### Computed minimum direct gaps of crystals that contain germanium

Calculations with G0W0@PBE in VASP supply the minimum direct gaps of 15 crystals that contain germanium, and the table collects the results. The structures used here were not relaxed with the same method but had been relaxed beforehand with rev-vdW-DF2. The mean atomic mass requires no calculation of the crystal at all, since it follows from the formula.

```
crystal      structure  minimum direct gap (eV)  mean atomic mass (u)
GeBi3SbTe7        P3m1                      0.5                142.88
Ge2Sn2Te3Se         Pm                      0.6                105.56
GeTe         rock salt                      0.3                100.11
GeTe               R3m                      0.9                100.11
GeSnTeSe            Pm                      0.8                 99.48
GePbO2            P4mm                      2.1                 77.96
Ge2IN           Pmn2_1                      1.3                 71.54
InGe2BiS5         P3m1                      1.0                 69.93
Ge3SnS4             Pm                      1.6                 58.10
GeSnO2              Cm                      2.7                 55.83
GeSnO2            P4mm                      2.7                 55.83
In2Ge2O5         P-3m1                      0.7                 50.54
Ge4S3O              Pm                      1.8                 50.34
TiGeO3             R-3                      3.1                 33.70
GeSiC2           P-6m2                      2.1                 31.18
```

Crystals with a larger minimum direct gap tend to have a lower mean atomic mass, although this is a tendency rather than a strict rule. Compare GePbO2 with In2Ge2O5: GePbO2 has the larger minimum direct gap, 2.1 eV against 0.7 eV, while its mean atomic mass of 77.96 u is higher than the 50.54 u of In2Ge2O5. Among the crystals in the table, 5 contain tellurium. Their mean minimum direct gap is 0.6 eV, whereas the mean for the others is 1.9 eV.

Whether all of these crystals can be made is not something calculations of this kind can show, and a number of them exist only on paper.